In this section we turn to 9 crystals that contain chromium, whose Fermi velocity and volume per atom were calculated with PBEsol using the unnamed code and are set out in the table below.

| crystal | mean Fermi velocity (×10⁵ m/s) | volume per atom (Å³) |
|---|---|---|
| NbCrN2 (R-3m) | 4.901 | 9.431 |
| CrMoN2 (Cm) | 3.961 | 10.305 |
| CrWN2 (Cm) | 3.765 | 10.424 |
| CrNi3 (P-6m2) | 2.242 | 10.543 |
| ZrCrCN (P3m1) | 2.354 | 10.645 |
| CrP (NiAs type) | 3.542 | 11.881 |
| Cr2Tl (I4/mmm) | 2.970 | 14.635 |
| CrP (P6_3/mmc) | 2.042 | 15.035 |
| CrAuS2 (R-3m) | 2.955 | 16.426 |

Comparing the volume per atom with the Fermi velocity, one finds that a larger volume per atom goes with a lower Fermi velocity in most of the table. Compare Cr2Tl and CrNi3. Although the volume per atom of Cr2Tl is larger (14.635 Å³ against 10.543 Å³), its Fermi velocity (2.970 ×10⁵ m/s) is higher than the 2.242 ×10⁵ m/s of CrNi3. Among these crystals the volume per atom is largest for CrAuS2, at 16.426 Å³, and smallest for NbCrN2, at 9.431 Å³.